Calculations with PBE in the unnamed plane-wave code give the density of states near the Fermi level and outward shift of the neighbours of 10 point defects in crystals that contain cobalt, collected in the table below.

| crystal | crystal structure | defect | DOS within 0.4 eV of the Fermi level (states/eV per atom) | mean outward shift of neighbours (Å) |
|---|---|---|---|---|
| CoSi2 | fluorite | Si vacancy, cell of 47 atoms | 0.438 | -0.123 |
| Fe6Co5Ni | Pmmm | Co vacancy (site 1 of 3), cell of 23 atoms | 0.797 | -0.099 |
| Fe4Co3Ni | I4/mmm | Co vacancy (site 1 of 2), cell of 31 atoms | 0.898 | -0.089 |
| Fe4Co | I4/m | Co vacancy, cell of 24 atoms | 0.776 | -0.083 |
| TiCoPd3Si10 | R3m | Si vacancy (site 5 of 10), cell of 44 atoms | 0.422 | -0.050 |
| CoNiSi4 | R-3m | Co-on-Si antisite (next to 3 Co, 1 Ni and 6 Si), cell of 36 atoms | 0.312 | -0.011 |
| AlFe2Co | P4/mmm | Co vacancy, cell of 31 atoms | 0.853 | -0.010 |
| AlCo | CsCl type | Co-on-Al antisite, cell of 32 atoms | 0.599 | -0.005 |
| KIn9Co2 | P6/mmm | Co vacancy, cell of 23 atoms | 0.431 | -0.004 |
| Fe7Co6Ni | P2/m | Co-on-Fe antisite (site 2 of 4), cell of 28 atoms | 0.815 | 0.033 |

The Co vacancy in Fe4Co3Ni tops the list for density of states near the Fermi level with 0.898 states/eV per atom, while the Co-on-Si antisite in CoNiSi4 comes last with 0.312 states/eV per atom. Knowing the outward shift of the neighbours of a crystal here says little about its density of states near the Fermi level. The 5 crystals that contain iron have a mean density of states near the Fermi level of 0.828 states/eV per atom, the others one of 0.440 states/eV per atom.